The rows hold 6 films with (001) faces. Their minimum direct gap, electron affinity and ionisation energy are calculated values, obtained with AM05 in SIESTA. All crystal structures had been relaxed with r2SCAN before these calculations.

```
crystal,crystal structure,film,minimum direct gap (eV),electron affinity (eV),ionisation energy (eV)
SrS(001),rock salt,12.0 Å,2.6,1.6,4.180
RuSe2(001),Pa-3,12.0 Å,0.6,4.2,4.824
AlGaS3(001),C2/m,20.3 Å,1.6,4.7,6.246
TiGeO4(001),P2_1/c,7.4 Å,1.8,4.6,6.330
SiGeO4(001),P2_1/c,4.7 Å,4.3,3.6,7.815
SiO2(001),C2/c,3.4 Å,5.0,3.5,8.416
```

Sort the rows by electron affinity, and the minimum direct gap mostly falls. AlGaS3(001) breaks the tendency. With 4.7 eV, its electron affinity is larger than the 4.2 eV of RuSe2(001). Its minimum direct gap of 1.6 eV is larger than the 0.6 eV of RuSe2(001). The electron affinity ranges from 1.6 eV for SrS(001) to 4.7 eV for AlGaS3(001).